The table holds calculated density and volume per atom for 15 crystals that contain tellurium. The method was PBE, and the program was VASP 6.6.1. Unlike the other values, the mean atomic mass follows directly from the formula.

| crystal | density (g/cm³) | mean atomic mass (u) | volume per atom (Å³) |
|---|---|---|---|
| HgTe (wurtzite) | 7.4 | 164.09 | 36.91 |
| WTe (CsCl type) | 13.9 | 155.72 | 18.59 |
| TiTl2Te3 (P6_3/mcm) | 7.1 | 139.90 | 32.63 |
| SiBi2Te5 (Pbam) | 6.9 | 135.51 | 32.74 |
| AgInTe2 (I-42d) | 5.7 | 119.47 | 35.02 |
| NbTeI2 (P4/mmm) | 4.5 | 118.58 | 43.78 |
| Cd3Te2 (R32) | 6.0 | 118.49 | 32.58 |
| Ti2PtTe2 (P6mm) | 7.6 | 109.20 | 23.91 |
| WTe3Cl2 (P6/mmm) | 4.9 | 106.26 | 35.91 |
| Ge3SnTe4 (R3m) | 5.9 | 105.88 | 29.96 |
| In2Te2O (P4/mmm) | 6.0 | 100.17 | 27.76 |
| Ti2SnTe3 (P-6m2) | 6.6 | 99.54 | 25.15 |
| Sn2TeS (I4mm) | 5.2 | 99.27 | 31.74 |
| Sr2MgTe3 (I4/mmm) | 4.7 | 97.06 | 34.53 |
| Ca3Ru2Te (P6/mmm) | 3.0 | 75.00 | 41.09 |

The mean atomic mass and the density mostly rise together. A crystal with a higher mean atomic mass usually has a higher density. NbTeI2 has a higher mean atomic mass than Ti2SnTe3 (118.58 u against 99.54 u). Yet its density is lower: 4.5 g/cm³ against 6.6 g/cm³. NbTeI2 has heavier atoms than Ti2SnTe3, yet it is less dense. The reason is the volume per atom, which is 43.78 Å³ for NbTeI2 and 25.15 Å³ for Ti2SnTe3. Since density is mean atomic mass divided by this volume, the extra room decides the result. The tendency fails for SiBi2Te5 and Ti2PtTe2 too. For SiBi2Te5, the mean atomic mass is 135.51 u. For Ti2PtTe2, it is 109.20 u. So SiBi2Te5 has the higher mean atomic mass. But the density of SiBi2Te5 is 6.9 g/cm³, and that of Ti2PtTe2 is 7.6 g/cm³. The density of SiBi2Te5 is therefore lower. Why is SiBi2Te5 less dense than Ti2PtTe2, although its atoms are heavier? Its atoms take up more room: 32.74 Å³ per atom against 23.91 Å³. Density is the mean atomic mass divided by the volume per atom, so this explains the result.

With PBE, volumes usually come out slightly too large, and densities slightly too low.